### Table of distance to the site's neighbours and change in volume per atom for point defects in crystals that contain titanium

Below are the distance to the site's neighbours and change in volume per atom for 10 point defects in crystals that contain titanium. All values were calculated with GFN1-xTB using tblite 0.8.0.

| crystal | crystal structure | defect | mean distance to neighbours (Å) | change in volume (%) |
|---|---|---|---|---|
| HfTi4N5 | R-3m | 5% S | 2.356 | 3.8 |
| Ti2C | Fd-3m | 25% B | 2.178 | 1.7 |
| TiC | rock salt | Bi-doped, cell of 32 atoms | 2.233 | 1.6 |
| Ti3CN2 | P2_1/m | 12.5% B | 2.153 | 1.5 |
| Ti2CN | P4/mmm | 25% O | 2.155 | 0.7 |
| TiO2 | P4_2/mnm | F-doped, −1.2% biaxial strain in the (001) plane, cell of 24 atoms | 2.099 | 0.7 |
| Ti | hcp | Zr-doped, cell of 36 atoms | 2.984 | 0.2 |
| TiO | P-62m | Zr-doped, cell of 36 atoms | 2.129 | 0.2 |
| TiS2 | I4_1/amd | Nb-doped, cell of 24 atoms | 2.405 | -3.5 |
| Ti8C5 | R-3m | Ta-doped, cell of 26 atoms | 2.195 | -3.7 |

The distance to the site's neighbours and the change in volume per atom show no clear relation in this table. For the change in volume per atom, the extremes are HfTi4N5 with 5% S at 3.8 % and Ta-doped Ti8C5 at -3.7 %.